The table below gives the volume per atom, density and formation energy of 11 crystals that contain antimony, as calculated with MACE-MPA-0 in MACE.

```json
[
  {"crystal": "AlInSbAs", "structure": "Pmn2_1", "volume per atom (Å³)": 29.0, "density (g/cm³)": 4.9, "formation energy (eV/atom)": -0.2229},
  {"crystal": "Al2GaSb2As", "structure": "P3m1", "volume per atom (Å³)": 27.5, "density (g/cm³)": 4.5, "formation energy (eV/atom)": -0.2423},
  {"crystal": "LaYSb2Te2", "structure": "P4mm", "volume per atom (Å³)": 30.2, "density (g/cm³)": 6.7, "formation energy (eV/atom)": -1.2008},
  {"crystal": "Na3Sb", "structure": "P6_3/mmc", "volume per atom (Å³)": 29.3, "density (g/cm³)": 2.7, "formation energy (eV/atom)": -0.4277},
  {"crystal": "Cu3Sb2P4", "structure": "P-43m", "volume per atom (Å³)": 21.6, "density (g/cm³)": 4.8, "formation energy (eV/atom)": 0.2925},
  {"crystal": "AlSb3As2P2", "structure": "Pmm2", "volume per atom (Å³)": 24.6, "density (g/cm³)": 5.1, "formation energy (eV/atom)": -0.0040},
  {"crystal": "Na3SbS4", "structure": "I-43m", "volume per atom (Å³)": 24.0, "density (g/cm³)": 2.8, "formation energy (eV/atom)": -0.7779},
  {"crystal": "FeCu3Sb2", "structure": "P4mm", "volume per atom (Å³)": 16.0, "density (g/cm³)": 8.5, "formation energy (eV/atom)": 0.1238},
  {"crystal": "Al6Sb3AsP2", "structure": "P31m", "volume per atom (Å³)": 25.4, "density (g/cm³)": 3.6, "formation energy (eV/atom)": -0.3144},
  {"crystal": "Al3InSb3N", "structure": "R3m", "volume per atom (Å³)": 24.8, "density (g/cm³)": 4.8, "formation energy (eV/atom)": -0.1736},
  {"crystal": "Mn2CoAgSb2", "structure": "R3m", "volume per atom (Å³)": 19.4, "density (g/cm³)": 7.4, "formation energy (eV/atom)": 0.0368}
]
```

The formation energy and the volume per atom broadly run in opposite directions: the crystals with a higher formation energy mostly have a smaller volume per atom. Against this tendency, AlInSbAs has a higher formation energy than Na3SbS4 (-0.2229 eV/atom against -0.7779 eV/atom) and still a larger volume per atom (29.0 Å³ against 24.0 Å³). Of all crystals listed, Cu3Sb2P4 has the highest formation energy, at 0.2925 eV/atom, and LaYSb2Te2 the lowest, at -1.2008 eV/atom. These results say nothing about whether each crystal can be made, and some of the crystals exist only on paper.